Computed distance to the site's neighbours and change in volume per atom for point defects in crystals that contain antimony

This table holds distance to the site's neighbours and change in volume per atom for 13 point defects in crystals that contain antimony. The calculations used PET-OMat-S as implemented in UPET 0.3.1.

```json
[
  {"crystal": "In3SbAsP", "crystal structure": "Cm", "defect": "25% S", "mean distance to neighbours (Å)": 2.7240, "change in volume (%)": -1.76},
  {"crystal": "Ga8In2Sb5As5", "crystal structure": "Cm", "defect": "Cd-doped, cell of 40 atoms", "mean distance to neighbours (Å)": 2.7476, "change in volume (%)": 0.67},
  {"crystal": "CsSbO3", "crystal structure": "cubic perovskite", "defect": "W-doped, cell of 40 atoms", "mean distance to neighbours (Å)": 1.9887, "change in volume (%)": 1.03},
  {"crystal": "Ga3InSb2As2", "crystal structure": "R3m", "defect": "12.5% N", "mean distance to neighbours (Å)": 2.1988, "change in volume (%)": -3.26},
  {"crystal": "Sb", "crystal structure": "R-3m", "defect": "1.85% Au", "mean distance to neighbours (Å)": 2.9885, "change in volume (%)": -1.84},
  {"crystal": "Al3In3SbAs3P2", "crystal structure": "P31m", "defect": "Ga-doped, cell of 36 atoms", "mean distance to neighbours (Å)": 2.5388, "change in volume (%)": 0.08},
  {"crystal": "AlGaInSb3", "crystal structure": "Imm2", "defect": "16.7% Ge", "mean distance to neighbours (Å)": 2.5942, "change in volume (%)": -3.56},
  {"crystal": "Al5GaSb6", "crystal structure": "Cm", "defect": "20% Si", "mean distance to neighbours (Å)": 2.6655, "change in volume (%)": -0.24},
  {"crystal": "InSb", "crystal structure": "I-4m2", "defect": "25% Hg, −1% biaxial strain in the (001) plane", "mean distance to neighbours (Å)": 3.0730, "change in volume (%)": -0.51},
  {"crystal": "Al3Sb2P", "crystal structure": "Imm2", "defect": "Zn-doped, cell of 30 atoms", "mean distance to neighbours (Å)": 2.5667, "change in volume (%)": 0.01},
  {"crystal": "MnNiSb", "crystal structure": "half-Heusler", "defect": "12.5% Cu", "mean distance to neighbours (Å)": 2.6167, "change in volume (%)": 1.34},
  {"crystal": "Al3GaSb2As2", "crystal structure": "Fmm2", "defect": "Si-doped, cell of 32 atoms", "mean distance to neighbours (Å)": 2.5429, "change in volume (%)": -0.40},
  {"crystal": "AlGaSbP", "crystal structure": "P3m1", "defect": "25% Hg", "mean distance to neighbours (Å)": 2.7077, "change in volume (%)": 0.96}
]
```

Sorted by change in volume per atom, the crystals show no clear pattern in distance to the site's neighbours. InSb with 25% Hg has the largest distance to the site's neighbours, at 3.0730 Å. W-doped CsSbO3 has the smallest distance to the site's neighbours, at 1.9887 Å.